### Calculated densities of states near the Fermi level of crystals that contain copper

Calculations with PBEsol in CP2K 2026.2 give the densities of states near the Fermi level of the 6 crystals that contain copper shown in the table. Structures had previously been relaxed with r2SCAN. Mean atomic masses derive from the formulas, not from the calculations. Whether each of these crystals can be made is not shown by such calculations. Some of them exist only on paper.

| crystal | structure | DOS within 0.2 eV of the Fermi level (states/eV per atom) | mean atomic mass (u) |
|---|---|---|---|
| Sr2CuCl2O2 | I4/mmm | 0.1 | 49 |
| CeCdCuO4 | I4mm | 0.2 | 54 |
| CdCu2SiSeO3 | Cm | 0.2 | 49 |
| Ta3Cu2 | I4/mmm | 0.6 | 134 |
| Nb3Cu2 | I4/mmm | 0.6 | 81 |
| V3Cu2 | I4/mmm | 0.7 | 56 |

Crystals with a higher mean atomic mass generally have a higher density of states near the Fermi level. Although the mean atomic mass of Ta3Cu2 is higher than that of V3Cu2 (134 u against 56 u), its density of states near the Fermi level is lower (0.6 states/eV per atom against 0.7 states/eV per atom). The highest density of states near the Fermi level, 0.7 states/eV per atom, belongs to V3Cu2, the lowest, 0.1 states/eV per atom, to Sr2CuCl2O2.